### Table of Young's modulus, Debye temperature and Poisson's ratio for crystals of two elements

The table holds calculated Young's modulus, Debye temperature and Poisson's ratio. It covers 10 crystals of two elements. The method is PBE+D3(BJ), and the program is VASP.

| crystal | Young's modulus (GPa) | elastic Debye temperature (K) | Poisson's ratio |
|---|---|---|---|
| BiSe (P2_1/c) | 31 | 129.27 | 0.34 |
| BaCl2 (P-62m) | 39 | 210.42 | 0.32 |
| AsI3 (P-31m) | 18 | 117.02 | 0.27 |
| GeO2 (P4_2/mnm) | 317 | 711.71 | 0.26 |
| CsBr (CsCl type) | 22 | 136.28 | 0.25 |
| TiS2 (Fd-3m) | 85 | 397.47 | 0.25 |
| SnS2 (I-42d) | 30 | 196.54 | 0.25 |
| GaAs (zinc blende) | 105 | 329.24 | 0.24 |
| TeSe11 (C2) | 46 | 208.43 | 0.23 |
| BP (zinc blende) | 381 | 1081.48 | 0.13 |

The Debye temperature ranges from 117.02 K for AsI3 to 1081.48 K for BP. Where the Young's modulus is higher, the Debye temperature is usually higher too. BiSe and CsBr are one exception to this. The Young's modulus of BiSe is higher (31 GPa against 22 GPa). Its Debye temperature is lower (129.27 K against 136.28 K).